This table gathers the gap between filled and empty levels, substitution energy, distance to the site's neighbours and change in volume per atom of 9 germanium-doped crystals that contain oxygen, all computed at the PBE level with VASP.

\begin{tabular}{lrrrrrr}
\hline
crystal & crystal structure & defect & gap between filled and empty levels (eV) & substitution energy (eV) & mean distance to neighbours (Å) & change in volume (\%) \\
\hline
KBe2BO3F2 & R32 & Ge-doped, cell of 36 atoms & 1.025 & 4.59 & 1.78 & 3.3 \\
ScBO3 & R-3c & Ge-doped, cell of 40 atoms & 0.522 & 4.69 & 1.81 & 2.3 \\
MgSiO3 & Imm2 & Ge-doped, cell of 30 atoms & 3.954 & 3.03 & 1.90 & 2.3 \\
LaYAl2O6 & Imm2 & Ge-doped, cell of 40 atoms & 0.000 & 6.58 & 1.92 & 0.8 \\
ScAl2InO6 & R3 & Ge-doped, cell of 40 atoms & 0.000 & 5.53 & 1.95 & 1.0 \\
HfSiSn2O8 & C2/m & Ge-doped, cell of 36 atoms & 2.125 & 0.13 & 1.95 & -2.1 \\
Sc2AlGaO6 & R3 & Ge-doped, cell of 40 atoms & 0.097 & 2.33 & 2.10 & 0.9 \\
MgAlGaO4 & R3m & Ge-doped, cell of 28 atoms & 0.000 & 4.20 & 2.19 & 2.3 \\
TaNO & P2\_1/c & Ge-doped, cell of 24 atoms & 0.000 & 7.22 & 2.34 & 7.0 \\
\hline
\end{tabular}

A larger gap between filled and empty levels usually goes along with a lower substitution energy, although the pattern is not strict. The tendency does not hold everywhere. For Ge-doped KBe2BO3F2, the gap between filled and empty levels is 1.025 eV, above the 0.097 eV of Ge-doped Sc2AlGaO6, but the substitution energy of Ge-doped KBe2BO3F2, 4.59 eV, is higher than that of Ge-doped Sc2AlGaO6, 2.33 eV.

One more counterexample is found in Ge-doped ScBO3 and Ge-doped MgAlGaO4. Even though Ge-doped ScBO3 has the larger gap between filled and empty levels of the two (0.522 eV versus 0.000 eV), the substitution energy of Ge-doped ScBO3 is higher, at 4.69 eV compared with 4.20 eV. Averaged over the 4 crystals that contain aluminium, the gap between filled and empty levels is 0.024 eV. For the remainder, the average is 1.525 eV. Only neutral defects are treated, and the energies assume that atoms are exchanged with the pure elements.